### Lattice parameter c, Fermi velocity, degree of spin polarisation near the Fermi level and maximum atomic spin moment computed for crystals of space group Pmmm that contain platinum

SIESTA was used to calculate the lattice parameter c, Fermi velocity, degree of spin polarisation near the Fermi level and maximum atomic spin moment of 6 crystals of space group Pmmm that contain platinum with vdW-DF-cx, and the results were entered in the table.

| crystal | c (Å) | mean Fermi velocity (×10⁵ m/s) | degree of spin polarisation (%) | max. spin moment of an atom (μB) |
|---|---|---|---|---|
| CoNiPdPt | 3.7932 | 2.652 | 70.30 | 1.845 |
| Co2NiPt | 5.1096 | 2.780 | 71.47 | 1.728 |
| FeNiPdPt | 3.8288 | 3.126 | 55.28 | 3.107 |
| MnNiPdPt | 3.8290 | 3.168 | 1.98 | 3.476 |
| Mn2NiPt | 5.8001 | 4.028 | 38.26 | 3.726 |
| Fe2NiPt | 5.1824 | 4.048 | 45.72 | 2.745 |

Crystals with a larger lattice parameter c tended to have a higher Fermi velocity as well. Not every crystal followed this tendency. Co2NiPt, with a lattice parameter c of 5.1096 Å, had a larger lattice parameter c than FeNiPdPt (3.8288 Å), yet its Fermi velocity of 2.780 ×10⁵ m/s was lower than the 3.126 ×10⁵ m/s of FeNiPdPt. The lattice parameter c was almost equal for Co2NiPt (5.1096 Å) and Fe2NiPt (5.1824 Å), whereas the Fermi velocity was distinctly different (2.780 ×10⁵ m/s and 4.048 ×10⁵ m/s).